We calculated the Fermi velocity and density of states near the Fermi level for 7 crystals that contain copper using PBEsol in GPAW with local orbitals, and the results are gathered in the table. The mean atomic mass in the table is taken from the formula, not from the calculations.

| crystal | mean Fermi velocity (×10⁵ m/s) | DOS within 0.2 eV of the Fermi level (states/eV per atom) | mean atomic mass (u) |
|---|---|---|---|
| InCuAuSb (P3m1) | 10.183 | 0.31 | 124 |
| CuW (CsCl type) | 4.119 | 1.06 | 124 |
| CuW (P4/nmm) | 4.008 | 0.53 | 124 |
| CoCu (CsCl type) | 3.265 | 0.85 | 61 |
| CuO (P4_2/mmc) | 3.087 | 0.54 | 40 |
| AlCoCu (half-Heusler) | 3.038 | 0.82 | 50 |
| CoCu2 (fluorite) | 1.548 | 1.78 | 62 |

At 10.183 ×10⁵ m/s, InCuAuSb tops the table in Fermi velocity, while CoCu2 sits at the bottom with 1.548 ×10⁵ m/s. The mean atomic mass mostly follows the Fermi velocity. Crystals whose Fermi velocity is higher generally show a higher mean atomic mass.

The trend does not hold for CuO compared with CoCu2. Although CuO has the higher Fermi velocity, 3.087 ×10⁵ m/s against 1.548 ×10⁵ m/s, its mean atomic mass of 40 u is lower than the 62 u of CoCu2. For the 3 entries that contain cobalt, the Fermi velocity averages 2.617 ×10⁵ m/s. For all other entries the average is 5.349 ×10⁵ m/s.